LDA calculations performed in SIESTA 5.4.2 provide the work function and maximum atomic spin moment of the 8 films that contain nickel collected here. Prior to these calculations, all structures were relaxed with PBE.

| crystal | crystal structure | film | work function (eV) | max. spin moment of an atom (μB) |
|---|---|---|---|---|
| MnNiO2(110) | P4/mmm | 6.5 Å | 4.01 | 4.32 |
| MnNi2Sn(110) | Heusler | 6.4 Å | 4.61 | 3.97 |
| MnAlNi(11-20) | P6_3/mmc | 4.1 Å | 4.67 | 3.30 |
| FeNi2(11-20) | – | 8 Å, Fe at the surface | 3.78 | 3.06 |
| Fe2CoNi(100) | Imm2 | 7.4 Å | 4.23 | 3.01 |
| FeNi(101) | P4/mmm | 12.3 Å | 5.04 | 2.78 |
| Ni3Pt(111) | Cu3Au type | 6.3 Å | 5.32 | 0.77 |
| Ni2AgAu(010) | C2/m | 8.3 Å | 4.70 | 0.61 |

No crystal in the table exceeds the work function of Ni3Pt(111) (5.32 eV), and none falls below that of FeNi2(11-20) (3.78 eV). A larger maximum atomic spin moment is, for most entries, accompanied by a smaller work function. One exception concerns MnNi2Sn(110) and FeNi2(11-20). The maximum atomic spin moment is larger for MnNi2Sn(110) (3.97 μB) than for FeNi2(11-20) (3.06 μB), whereas the work function is larger for MnNi2Sn(110) (4.61 eV) than for FeNi2(11-20) (3.78 eV). Likewise, MnAlNi(11-20) combines a larger maximum atomic spin moment than Fe2CoNi(100) (3.30 μB versus 3.01 μB) with a larger work function (4.67 eV versus 4.23 eV).